The effective electron mass and band gap of crystals that contain lithium

For 15 crystals that contain lithium we compute the effective electron mass and band gap with r2SCAN+D3(BJ), using GPAW 26.7.0, and collect the results in the table below. A relaxation with PBEsol precedes these calculations and fixes the crystal structures. The column of mean atomic masses follows from the formulas and owes nothing to the calculations.

| crystal | structure | electron mass (mₑ) | mean atomic mass (u) | band gap (eV) |
|---|---|---|---|---|
| LiGa2AgTe4 | I-4 | 0.16 | 95.6 | 1.523 |
| LiGaTe2 | I-42d | 0.51 | 83.0 | 2.044 |
| Li2AlGaTe4 | I-4 | 0.49 | 77.6 | 2.017 |
| LiAlTe2 | I-42d | 0.38 | 72.3 | 2.715 |
| Li2CuBr3 | P-3m1 | 0.33 | 52.9 | 2.689 |
| Li2Te | antifluorite | 0.35 | 47.2 | 2.897 |
| Li2ZnSnS4 | I-42m | 0.29 | 40.8 | 2.288 |
| Li8Te3S | Pm-3m | 0.35 | 39.2 | 2.826 |
| Li2TeO4 | Cmcm | 0.58 | 29.4 | 2.715 |
| LiZnAlF6 | P312 | 0.58 | 23.7 | 6.592 |
| Li8TeS3 | Pm-3m | 0.39 | 23.3 | 2.970 |
| LiMgAlF6 | P312 | 0.57 | 19.1 | 8.825 |
| LiAlO2 | R-3m | 0.52 | 16.5 | 7.395 |
| Na3LiC2O6 | Cm | 0.66 | 16.3 | 4.625 |
| NaLi3C2O6 | C2/m | 0.77 | 13.7 | 4.933 |

The mean atomic mass and the effective electron mass largely run against each other: where the mean atomic mass is higher, the effective electron mass is usually smaller. Compare LiGaTe2 with Li2ZnSnS4. The mean atomic mass of LiGaTe2 is higher (83.0 u against 40.8 u), while its effective electron mass is larger (0.51 mₑ against 0.29 mₑ).

A comparison of Li2AlGaTe4 with Li8Te3S gives one more exception. The mean atomic mass is higher for Li2AlGaTe4 (77.6 u) than for Li8Te3S (39.2 u), but the effective electron mass is larger for Li2AlGaTe4 (0.49 mₑ) than for Li8Te3S (0.35 mₑ). For the 4 crystals that contain oxygen, the effective electron mass averages 0.63 mₑ. The remaining crystals average 0.40 mₑ.